These are calculated values, not measured ones: mean nearest-neighbour distances for 6 crystals that contain tellurium, computed with MACE-MPA-0 using MACE 0.3.16. The mean atomic mass follows from the formula alone and was not computed.

```
crystal     structure  mean nearest-neighbour distance (Å)  mean atomic mass (u)
Li4TeO5           P-1                                1.997                 23.54
Cr5Te8           C2/m                                2.721                 98.52
MgCd2Te3         P3m1                                2.847                105.32
Ga2HgTe4          I-4                                2.702                121.49
Sn4PbTe4Se     I4/mmm                                3.144                127.14
Hg6PbTe7          R3m                                2.906                164.57
```

Of all entries, Sn4PbTe4Se has the largest mean nearest-neighbour distance (3.144 Å), while the mean nearest-neighbour distance of Li4TeO5 is smallest (1.997 Å). There is a tendency for the mean nearest-neighbour distance to be larger where the mean atomic mass is higher. The trend breaks for Ga2HgTe4 and Cr5Te8. Although Ga2HgTe4 has the higher mean atomic mass of the two (121.49 u and 98.52 u), its mean nearest-neighbour distance is smaller, at 2.702 Å against 2.721 Å.